## Computed maximum shift of a host atom and defect formation energy for a set of point defects in crystals that contain arsenic

For 10 point defects in crystals that contain arsenic, the maximum shift of a host atom and defect formation energy were calculated with PET-OMat-S using UPET. The results are given in the table below.

| crystal | crystal structure | defect | max. shift of a host atom (Å) | defect formation energy (eV) |
|---|---|---|---|---|
| K2GeAs2 | Ibam | As vacancy, cell of 29 atoms | 0.34 | 1.168 |
| ScAsSe | I4/mmm | C interstitial, cell of 31 atoms | 0.29 | 3.783 |
| Ga3In3SbAs5 | P3m1 | As vacancy (site 2 of 5), cell of 47 atoms | 0.28 | 2.587 |
| Ga4SbAs3 | P-43m | Sb vacancy, cell of 31 atoms | 0.28 | 2.421 |
| Ca2AsCl | P3m1 | Cl-on-As antisite, +1.5% biaxial strain in the (0001) plane, cell of 36 atoms | 0.24 | −0.218 |
| Al5Ga2InAs2P6 | P1 | Cu interstitial, cell of 33 atoms | 0.15 | 1.438 |
| AlGa5As2P4 | P3m1 | As-on-Ga antisite (site 1 of 5), cell of 36 atoms | 0.14 | 1.506 |
| Ga4Sb3As | P3m1 | As-on-Ga antisite (site 4 of 4), cell of 32 atoms | 0.11 | 1.266 |
| AlGa2As3 | I-4m2 | Cu interstitial, +1% biaxial strain in the (001) plane, cell of 31 atoms | 0.10 | 1.374 |
| KMgAs | P4/nmm | As vacancy, cell of 23 atoms | 0.08 | 3.139 |

Of the crystals in the table, the As vacancy in K2GeAs2 had the largest maximum shift of a host atom (0.34 Å) and the As vacancy in KMgAs the smallest maximum shift of a host atom (0.08 Å). A comparison of the defect formation energy with the maximum shift of a host atom revealed no systematic connection for these crystals. A mean maximum shift of a host atom of 0.13 Å was found for the 3 crystals that contain aluminium, against 0.23 Å for the others.

The defects were treated as neutral. Their energies were taken relative to the pure elements as the reservoir for added or removed atoms.